### Band gaps of crystals that contain magnesium

Collected here are 11 crystals that contain magnesium together with their band gaps, as calculated in VASP with rSCAN. Before these calculations, the structures were relaxed with PBEsol, which is not the method used for the values themselves. The column with the mean atomic mass comes from the formula of each crystal, not from the calculations.

```
crystal                   band gap (eV)  mean atomic mass (u)
KMgF3 (cubic perovskite)           8.18                 24.08
MgAuPd6 (P4/mmm)                   0.00                107.47
MgO (rock salt)                    5.59                 20.15
MgRh2O4 (spinel)                   1.53                 42.02
Mg3Zn2Se5 (Immm)                   0.97                 59.85
MgZn3Te4 (I-42m)                   2.03                 91.36
MgZn2CdS4 (Pm)                     2.41                 49.46
Mg2MoIN2 (P-6m2)                   0.00                 49.91
Cs2Mg5Sn3 (I4/mmm)                 0.00                 74.35
MgZn2CdSe4 (Pm)                    1.69                 72.92
Mg3Zn2O5 (Immm)                    3.37                 28.37
```

The band gap and the mean atomic mass largely run against each other: a larger band gap usually comes with a lower mean atomic mass. MgZn3Te4 and Mg2MoIN2 provide a counterexample. The band gap of MgZn3Te4 is larger (2.03 eV against 0.00 eV), but the mean atomic mass of MgZn3Te4 is higher (91.36 u against 49.91 u).